### A survey of films with (11-20) faces that contain bismuth by calculated surface energy, density of states near the Fermi level and work function

Calculations with PBEsol in GPAW 26.7.0 supply the surface energy, density of states near the Fermi level and work function of the 10 films with (11-20) faces that contain bismuth gathered in the following table.

| crystal | crystal structure | film | surface energy (J/m²) | DOS within 0.2 eV of the Fermi level (states/eV per atom) | work function (eV) |
|---|---|---|---|---|---|
| In2Bi(11-20) | P-6m2 | 10.9 Å | 0.394 | 0.48 | 4.1 |
| ZnSiBiAs(11-20) | R3m | 6.2 Å | 0.549 | 0.48 | 4.8 |
| CuAuSnBi(11-20) | P3m1 | 4.4 Å | 0.633 | 0.49 | 4.4 |
| GaCu2Bi(11-20) | P-6m2 | 8.1 Å | 0.823 | 0.54 | 4.5 |
| AuSnBi(11-20) | P3m1 | 8.4 Å | 0.680 | 0.60 | 4.3 |
| ZnInNiBi(11-20) | P3m1 | 8.6 Å | 0.857 | 0.60 | 4.4 |
| InNi2AuBi(11-20) | P3m1 | 6.5 Å | 1.057 | 0.61 | 4.6 |
| Ni2BiAs(11-20) | P-6m2 | 7.6 Å | 0.937 | 0.64 | 4.6 |
| NiPdBi2(11-20) | P-3m1 | 6.3 Å | 0.955 | 0.82 | 4.5 |
| SrZrBi2(11-20) | R-3m | 6.5 Å | 0.801 | 0.91 | 3.6 |

Although Ni2BiAs(11-20) and NiPdBi2(11-20) are almost alike in surface energy, at 0.937 J/m² and 0.955 J/m², their densities of states near the Fermi level of 0.64 states/eV per atom and 0.82 states/eV per atom are clearly apart. Crystals with a higher surface energy mostly have a higher density of states near the Fermi level as well. For InNi2AuBi(11-20), the surface energy of 1.057 J/m² exceeds the 0.801 J/m² of SrZrBi2(11-20), yet its density of states near the Fermi level is lower, 0.61 states/eV per atom against 0.91 states/eV per atom, contrary to the trend.